### Crystals of space group Cm: density and mean nearest-neighbour distance

Listed below are density and mean nearest-neighbour distance of 10 crystals of space group Cm. Every value was calculated with SevenNet-l3i5+D3(BJ) using SevenNet 0.13.0.

| crystal | density (g/cm³) | mean nearest-neighbour distance (Å) |
|---|---|---|
| Bi2Sb2TeSe3S2 | 6.64 | 2.7846 |
| ScInTe3 | 6.12 | 2.8866 |
| Ga3InAs4 | 5.33 | 2.4813 |
| SnSeS | 5.20 | 2.6316 |
| GaIn5Se4S2 | 5.10 | 2.5595 |
| Ga7InSe8 | 5.10 | 2.4724 |
| In2SeS | 5.02 | 2.5737 |
| Ga3B3AsN5 | 4.84 | 1.6361 |
| GaAlAs2 | 4.46 | 2.4580 |
| ScAl3N4 | 3.34 | 1.9046 |

On the whole, the crystals with a higher density are also those with a larger mean nearest-neighbour distance, with some exceptions. Against the trend, the mean nearest-neighbour distance of Ga3InAs4 (2.4813 Å) is smaller than that of In2SeS (2.5737 Å), even though the density of Ga3InAs4 is higher, 5.33 g/cm³ against 5.02 g/cm³.